Crystals that contain selenium, with calculated band gap and density

This entry gives band gap and density for 17 crystals that contain selenium. The values come from PBEsol calculations in VASP. The mean atomic mass is given for reference. It follows directly from the formula. PBEsol usually gives band gaps below the measured values.

```
crystal        structure  band gap (eV)  mean atomic mass (u)  density (g/cm³)
Cd4Hg2Te5Se         P3m1           0.00                 130.6            6.506
Sn6Te5Se            P2/m           0.00                 119.1            6.529
ZnCdHg4Te3Se3         Cm           0.00                 133.3            7.262
Bi2SbSe3           P-3m1           0.00                 129.4            8.153
CuAgSe              Cmcm           0.00                  83.5            7.244
Au2HgSnSe3S           Cm           0.00                 122.8            7.900
Ba2ZrHfSe6         P-3m1           0.00                 101.8            6.199
Mn3HgSeS3             Pm           0.00                  67.6            4.885
Cd3Se2S             Immm           0.00                  87.9            6.776
MgHgTeSe          P4/mmm           0.00                 107.9            7.327
Pt2Te3Se             P-1           0.00                 142.0           10.165
CuAg2PSe4            I-4           0.17                  78.3            5.737
Cd5Te3Se2            R3m           0.18                 110.3            5.766
Sn2Pb4TeSe2S3         Cm           0.25                 120.7            7.335
Pb6Te2SeS3          C2/m           0.30                 139.5            8.102
ScAuSe2             R-3m           0.44                 100.0            6.548
CsRbSe            P4/mmm           1.81                  99.1            3.677
```

Density and mean atomic mass tend to rise together. Where the density is higher, the mean atomic mass is mostly higher. Compare CuAgSe with Cd5Te3Se2. CuAgSe has the higher density (7.244 g/cm³ against 5.766 g/cm³), but its mean atomic mass is lower (83.5 u against 110.3 u).

Cd5Te3Se2 is less dense than CuAgSe although its atoms are heavier. The reason is that they take up more room: 31.8 Å³ per atom against 19.1 Å³. CuAgSe and Sn2Pb4TeSe2S3 have nearly the same density, 7.244 g/cm³ and 7.335 g/cm³. Their mean atomic mass differs clearly: 83.5 u for CuAgSe, 120.7 u for Sn2Pb4TeSe2S3. Pt2Te3Se has the highest density in the table, 10.165 g/cm³. CsRbSe has the lowest density, 3.677 g/cm³.